## Crystals of space group P4mm: density of states near the Fermi level and mean nearest-neighbour distance

Calculations with r2SCAN, carried out in the unnamed plane-wave code, provide the density of states near the Fermi level and mean nearest-neighbour distance of the 14 crystals of space group P4mm listed in the table below.

| crystal | DOS within 0.2 eV of the Fermi level (states/eV per atom) | mean nearest-neighbour distance (Å) |
|---|---|---|
| Hf2TaWN2 | 0.80 | 2.25 |
| Zr2TaWN2 | 0.80 | 2.24 |
| Ti2TaWN2 | 0.79 | 2.17 |
| YbZrWO6 | 0.65 | 2.00 |
| ZrTiMo2N4 | 0.61 | 2.17 |
| NbAlCoRh | 0.61 | 2.54 |
| Zr2Nb2CN | 0.58 | 2.22 |
| TiAgRuW | 0.51 | 2.67 |
| Fe2Co3Cu3 | 0.48 | 2.47 |
| TaAl3Cu2 | 0.43 | 2.63 |
| Nb2Cr2CN | 0.40 | 2.06 |
| Ti3NbCN3 | 0.39 | 2.11 |
| Ta2Pt3Ir3B2 | 0.32 | 2.21 |
| Ta2CrWN2 | 0.27 | 2.14 |

No clear connection between the density of states near the Fermi level and the mean nearest-neighbour distance can be discerned in these data. The mean density of states near the Fermi level is 0.66 states/eV per atom for the 4 crystals that contain zirconium and 0.50 states/eV per atom for those that do not.